For 9 crystals of three elements, the elastic constant C13, Poisson's ratio and volume per atom were calculated with PET-OMat-S, using UPET. The results are given in the following table.

\begin{tabular}{lrrrr}
\hline
crystal & structure & C13 (GPa) & Poisson's ratio & volume per atom (Å³) \\
\hline
MgTiO3 & R-3 & 82 & 0.277 & 10.548 \\
HfTi6C7 & R-3m & 136 & 0.225 & 10.557 \\
FeCo2Ni & P4mm & 131 & 0.291 & 11.031 \\
Ta3V3N4 & P4mm & 174 & 0.354 & 11.138 \\
Hf3Ti3N4 & R32 & 129 & 0.268 & 12.660 \\
FeRe3Si4 & R3 & 142 & 0.315 & 13.284 \\
Ti3MoSi2 & P-3m1 & 63 & 0.330 & 14.874 \\
Ru4SiPb3 & R3 & 68 & 0.376 & 18.068 \\
MgZnSe2 & P3m1 & 31 & 0.323 & 25.312 \\
\hline
\end{tabular}

- The Poisson's ratio was highest for Ru4SiPb3, at 0.376, and lowest for HfTi6C7, at 0.225.
- Crystals with a higher Poisson's ratio generally also had a larger volume per atom.
- A comparison of FeCo2Ni and Hf3Ti3N4 gave a contrary result: FeCo2Ni had a higher Poisson's ratio (0.291, against 0.268 for Hf3Ti3N4), but its volume per atom was smaller (11.031 Å³, against 12.660 Å³).
- Averaged over the 4 crystals that contain titanium, the Poisson's ratio was 0.275, compared with 0.332 for the remaining crystals.